# Distance to the site's neighbours and change in volume per atom for a set of point defects in crystals that contain antimony

This table holds the distance to the site's neighbours and change in volume per atom of 10 point defects in crystals that contain antimony. All values were computed in the unnamed plane-wave code at the r2SCAN level.

```
crystal      crystal structure                                              defect  mean distance to neighbours (Å)  change in volume (%)
AlGa5SbAs5                P3m1                                              20% Ge                           2.4850                  0.18
Cu2BiSbS4               Pmn2_1                          Mg-doped, cell of 32 atoms                           2.5026                 −0.91
MgTiNi2Sb2               I-42d                          Co-doped, cell of 24 atoms                           2.5604                 −0.09
Ga3InSb2As2               P3m1  12.5% Sn, +1.6% biaxial strain in the (0001) plane                           2.6543                  0.71
Ga3In2Sb5                  R3m                          Mg-doped, cell of 30 atoms                           2.7482                 −0.91
Al6InSb7                   R3m                          Hg-doped, cell of 56 atoms                           2.7737                 −0.24
Al3Ga2Sb5                   C2                          Cd-doped, cell of 30 atoms                           2.7770                  1.01
RhSb3                     Im-3                                            4.17% Pb                           2.8492                  0.60
Mg3Sb2                   P-3m1                          Ga-doped, cell of 45 atoms                           2.9647                 −0.27
La3SbO3                   C2/m                          Si-doped, cell of 28 atoms                           3.7906                 −0.55
```

The distance to the site's neighbours ranges from 2.4850 Å for AlGa5SbAs5 with 20% Ge up to 3.7906 Å for Si-doped La3SbO3. There is no clear connection here between the change in volume per atom and the distance to the site's neighbours.